### Calculated density of states near the Fermi level and formation energy of crystals that contain carbon

For 9 crystals that contain carbon, the density of states near the Fermi level and formation energy were calculated with r2SCAN using GPAW, and the results are given in the following table. The column of mean atomic mass followed from the formula alone and was not part of the calculated results.

| crystal | structure | mean atomic mass (u) | DOS within 0.2 eV of the Fermi level (states/eV per atom) | formation energy (eV/atom) |
|---|---|---|---|---|
| GePb5C4 | Imm2 | 115.67 | 0.105 | 1.187 |
| CdSiTeC | R3m | 70.03 | 0.122 | 0.572 |
| ZnBC | P-6m2 | 29.40 | 0.244 | 0.267 |
| Si2SnPbC2 | Imm2 | 67.68 | 0.266 | 0.316 |
| HfTa2NbC4 | Cm | 85.17 | 0.289 | -0.847 |
| TaNb4CN4 | Amm2 | 62.06 | 0.313 | -1.137 |
| Ta3W3C2N | P3 | 125.82 | 0.377 | -0.460 |
| Hf3Ge2PbC2 | Cmm2 | 113.99 | 0.545 | 0.104 |
| TaWC2 | Pmm2 | 97.20 | 0.593 | -0.242 |

The density of states near the Fermi level ranged from 0.105 states/eV per atom for GePb5C4 to 0.593 states/eV per atom for TaWC2. Crystals with a higher formation energy tended to have a lower density of states near the Fermi level. One exception was Hf3Ge2PbC2, whose formation energy of 0.104 eV/atom was higher than the -0.847 eV/atom of HfTa2NbC4, while its density of states near the Fermi level, 0.545 states/eV per atom, was higher than that of HfTa2NbC4, 0.289 states/eV per atom.